For 14 crystals of space group Cm that contain tin, the table gives the mean nearest-neighbour distance, density and density of states near the Fermi level obtained from r2SCAN calculations in the unnamed code. Unlike the other columns, the mean atomic mass comes from the formula rather than from the calculations.

```
crystal     mean atomic mass (u)  mean nearest-neighbour distance (Å)  density (g/cm³)  DOS within 0.2 eV of the Fermi level (states/eV per atom)
SiSn                       73.40                               2.4933              4.5                                                      0.030
Si5Sn2Pb                   73.13                               2.4907              4.7                                                      0.034
Si4Ge3SnC2                 47.30                               2.0830              4.5                                                      0.038
GeSn3Pb4                  157.19                               2.8119              7.1                                                      0.149
Si3SnC4                    31.38                               1.7960              4.4                                                      0.169
Si6SnC3                    32.33                               1.9371              3.9                                                      0.194
SnC7                       25.35                               1.5308              4.0                                                      0.205
GeSnPb3                   162.59                               2.8223              7.4                                                      0.207
SiSnPb8                   180.44                               2.8680              7.7                                                      0.213
Ga3Sn                      81.97                               2.5545              6.2                                                      0.239
In3Sn                     115.79                               2.8771              6.5                                                      0.309
Si3Sn                      50.74                               2.4636              4.2                                                      0.396
Ni3Sn3Bi                  105.88                               2.6075              9.5                                                      0.425
Ni3Ag2Sn2                  89.89                               2.5235              9.0                                                      0.594
```

The highest density in the table belongs to Ni3Sn3Bi (9.5 g/cm³), the lowest to Si6SnC3 (3.9 g/cm³). In general, a higher mean atomic mass goes with a higher density in this table.

The tendency does not hold for GeSn3Pb4 and Ni3Ag2Sn2. Of the two, GeSn3Pb4 has the higher mean atomic mass (157.19 u against 89.89 u), while its density is lower: 7.1 g/cm³ against 9.0 g/cm³. Compared with Ni3Ag2Sn2, GeSn3Pb4 has heavier atoms but a lower density, since they take up more room (36.852 Å³ against 16.608 Å³ per atom). Averaged over the 4 crystals that contain carbon, the density comes to 4.2 g/cm³. For the others the mean is 6.7 g/cm³.